The following table gives the mean nearest-neighbour distance, formation energy and density of 10 crystals of space group Cm. Every value in it was calculated with PET-OMat-S in UPET.

```
crystal	mean nearest-neighbour distance (Å)	formation energy (eV/atom)	density (g/cm³)
YSc4B2N7	1.874	-1.283	3.823
Al2Ga2As3P	2.435	-0.426	4.065
Ga4TeSe2S	2.588	-0.387	4.862
Si4Ge6SnPb	2.465	0.100	4.911
Zn2TeS	2.444	-0.609	4.917
AlIn3Sb4	2.788	-0.109	5.109
Al5Ni2Cu3	2.442	-0.376	5.455
Ni2SiGe	2.322	-0.370	7.028
Hf2Ti2NbN5	2.162	-1.629	9.453
TaNbC2	2.229	-0.585	10.911
```

Of the crystals in the table, AlIn3Sb4 has the largest mean nearest-neighbour distance (2.788 Å) and YSc4B2N7 the smallest (1.874 Å). If I compare two crystals from the table, the one with the larger mean nearest-neighbour distance more often than not has the higher formation energy. I would point to Zn2TeS and Ni2SiGe as a case that goes against this. Although Zn2TeS has the larger mean nearest-neighbour distance (2.444 Å, compared with 2.322 Å), its formation energy (−0.609 eV/atom) is lower than that of Ni2SiGe (−0.370 eV/atom).